## Results for point defects in crystals that contain tungsten: maximum shift of a host atom and maximum gap near the Fermi level

Listed here are maximum shift of a host atom and maximum gap near the Fermi level for 8 point defects in crystals that contain tungsten. The values were obtained from calculations with r2SCAN in VASP.

```
crystal	crystal structure	defect	max. shift of a host atom (Å)	max. gap near the Fermi level (eV)
NaLaW2O8	I-4	O vacancy (site 1 of 2), cell of 23 atoms	0.18	2.64
W2MoS6	–	S-on-Mo antisite, sheet, cell of 36 atoms	0.10	0.61
Ba2CdWO6	Fm-3m	O vacancy, cell of 29 atoms	0.74	1.42
SrWO4	I4_1/a	O interstitial, cell of 25 atoms	0.62	4.30
WO3	ReO3 type	Ar interstitial, cell of 33 atoms	0.05	0.91
Ba2ZnWO6	Fm-3m	Zn-on-Ba antisite, cell of 30 atoms	0.65	2.92
WMoO6	P4/n	Mo-on-W antisite, cell of 32 atoms	0.02	1.03
WSeS	–	S vacancy, sheet, cell of 35 atoms	0.10	1.31
```

At the top of the range in maximum gap near the Fermi level stands the O interstitial in SrWO4 with 4.30 eV. At the bottom stands the S-on-Mo antisite in W2MoS6 with 0.61 eV. In general, the maximum gap near the Fermi level is larger where the maximum shift of a host atom is larger. One exception is given by the S-on-Mo antisite in W2MoS6 and the Mo-on-W antisite in WMoO6, with values of maximum shift of a host atom of 0.10 Å and 0.02 Å and values of maximum gap near the Fermi level of 0.61 eV and 1.03 eV. Here the crystal with the larger maximum shift of a host atom, the S-on-Mo antisite in W2MoS6, has the smaller maximum gap near the Fermi level.